Listed below are 12 films that contain ruthenium together with their density of states near the Fermi level and maximum atomic spin moment, as calculated with r2SCAN using the unnamed plane-wave code.

\begin{tabular}{lrrrr}
\hline
crystal & crystal structure & film & DOS within 0.2 eV of the Fermi level (states/eV per atom) & max. spin moment of an atom (μB) \\
\hline
FeRu4(10-10) & – & 12 Å, Fe at the surface & 0.93 & 3.2 \\
Zn2CdRu(100) & – & 7 Å, Cd at the surface & 0.37 & 1.0 \\
TiRuO4(010) & Cmmm & 9.9 Å & 0.29 & 1.2 \\
In7Tl2Ru3(100) & – & 10 Å, Tl at the surface & 0.46 & 1.2 \\
LiZn2Ru(100) & – & 7 Å, Li at the surface & 0.40 & 1.0 \\
Al6Ni5Cu4Ru5(110) & – & 10 Å, Cu at the surface & 0.51 & 1.1 \\
Zn2AgRu(100) & – & 7 Å, Ag at the surface & 0.41 & 1.3 \\
Al5CoRu4(110) & P4/mmm & 4.2 Å & 0.70 & 1.8 \\
Ta10CoRuMo8(110) & – & 9 Å, Ru at the surface & 0.67 & 1.6 \\
CaRuO3(100) & Pnma & 11.1 Å & 0.20 & 1.1 \\
FeRu2Pb(110) & Heusler & 8.8 Å & 0.72 & 3.3 \\
Al4Co3Ni2Ru3(100) & P2/m & 18.2 Å & 0.77 & 1.6 \\
\hline
\end{tabular}

A crystal with a larger maximum atomic spin moment usually also has a higher density of states near the Fermi level, with some exceptions. The comparison of TiRuO4(010) with LiZn2Ru(100) departs from the trend: the maximum atomic spin moment is 1.2 μB for TiRuO4(010) and 1.0 μB for LiZn2Ru(100), but the density of states near the Fermi level is 0.29 states/eV per atom and 0.40 states/eV per atom, so TiRuO4(010) has the lower value.